Calculations with RPBE in SIESTA 5.4.2 gave the Fermi velocity and minimum optical phonon frequency of 14 crystals of two elements. These values are collected in the table.

| crystal | mean Fermi velocity (×10⁵ m/s) | min. optical phonon at Γ (cm⁻¹) |
|---|---|---|
| ZrH2 (I4/mmm) | 4.169 | 988.0 |
| ScB2 (P6/mmm) | 5.943 | 395.9 |
| Al2Co (I4/mmm) | 3.034 | 231.4 |
| FeSi2 (P4/mmm) | 2.281 | 222.4 |
| Al2Ni (Immm) | 7.599 | 206.5 |
| Hf2Co (antifluorite) | 3.562 | 152.2 |
| TaRu (P4/mmm) | 4.696 | 137.4 |
| RuW (P4/mmm) | 5.769 | 134.6 |
| NbRu (P4/mmm) | 4.277 | 130.8 |
| LiHf2 (I4/mmm) | 3.847 | 126.0 |
| TaAl2 (P6/mmm) | 3.914 | 112.3 |
| NbAl2 (P6/mmm) | 4.095 | 105.3 |
| Pt3W (I4/mmm) | 4.104 | 91.0 |
| Al2Co (CdI2 type) | 5.244 | 59.9 |

Sorting by the minimum optical phonon frequency does not sort the Fermi velocity in any clear way. In Fermi velocity, Al2Ni leads the table with 7.599 ×10⁵ m/s. FeSi2 comes last with 2.281 ×10⁵ m/s.